The table below lists the band gap and formation energy of 11 crystals of space group P2/m that contain boron, calculated at the PBE level with Quantum ESPRESSO 7.5. The mean atomic mass is derived from the formula, not from the calculations.

| crystal | mean atomic mass (u) | band gap (eV) | formation energy (eV/atom) |
|---|---|---|---|
| Cr2FeCoMo2B4 | 45 | 0.0 | -0.390 |
| AgAuB4C4 | 40 | 0.0 | 0.259 |
| Sc2InBN4 | 34 | 0.4 | -0.825 |
| MgPbB4C4 | 32 | 0.0 | 0.073 |
| GaAgB4C4 | 27 | 0.0 | 0.187 |
| MgCdB4C4 | 23 | 0.5 | 0.039 |
| AlAgB4C4 | 23 | 0.2 | 0.052 |
| CrFeB8 | 19 | 0.0 | -0.234 |
| SrLi8CdB4O12 | 19 | 3.6 | -2.282 |
| SrCaLi8B4O12 | 16 | 4.6 | -2.455 |
| SrLi8MgB4O12 | 15 | 4.6 | -2.402 |

Crystals whose band gap is larger mostly show a lower formation energy. This does not hold for every pair. AlAgB4C4 has the larger band gap (0.2 eV against 0.0 eV for Cr2FeCoMo2B4), yet its formation energy is higher: 0.052 eV/atom against -0.390 eV/atom. Averaged over the 3 crystals that contain strontium, the formation energy is -2.380 eV/atom. For the others the mean is -0.105 eV/atom.